### Notes on sheets that contain oxygen: layer spacing and mean nearest-neighbour distance

The table lists 18 sheets that contain oxygen with their layer spacing and mean nearest-neighbour distance. All values were calculated with SevenNet-l3i5+D3(BJ) in SevenNet 0.13.0.

| crystal | form | layer spacing (Å) | mean nearest-neighbour distance (Å) |
|---|---|---|---|
| AsPO4 | 2 layers | 4.0762 | 1.59 |
| AgSO3F | 2 layers | 5.6055 | 1.62 |
| V2WMoO10 | 2 layers | 4.2857 | 1.75 |
| ZnI2O6 | 2 layers | 4.6226 | 1.86 |
| ScGaO3 | 4 layers | 6.7459 | 1.92 |
| VOF | 2 layers | 5.7452 | 2.01 |
| PtO2 | 2 layers | 4.0995 | 2.05 |
| HfO2 | 2 layers | 4.6006 | 2.10 |
| ZnSn3O4 | 2 layers | 4.7675 | 2.12 |
| SnO2 | parallel, O over a deeper O | 4.4836 | 2.12 |
| MgSn5O6 | 2 layers | 4.8277 | 2.15 |
| ZnSn5O6 | 2 layers | 4.7840 | 2.15 |
| SnPb3O4 | 2 layers | 5.8696 | 2.22 |
| LuBiS2O | 2 layers | 13.9639 | 2.45 |
| Sb2Te2O | 2 layers | 5.7510 | 2.52 |
| Tl2O | 4 layers | 6.3099 | 2.56 |
| YIO | 3 layers | 9.1318 | 2.62 |
| LaIO | 2 layers | 9.2294 | 2.75 |

At the top of the range lies LuBiS2O, with a layer spacing of 13.9639 Å. At the bottom lies AsPO4, with 4.0762 Å. A trend is visible. Crystals with a larger mean nearest-neighbour distance mostly show a larger layer spacing. Not every pair follows this. ZnSn5O6 has a mean nearest-neighbour distance of 2.15 Å, and ScGaO3 one of 1.92 Å. The layer spacing of ZnSn5O6 is smaller, however, at 4.7840 Å compared with 6.7459 Å.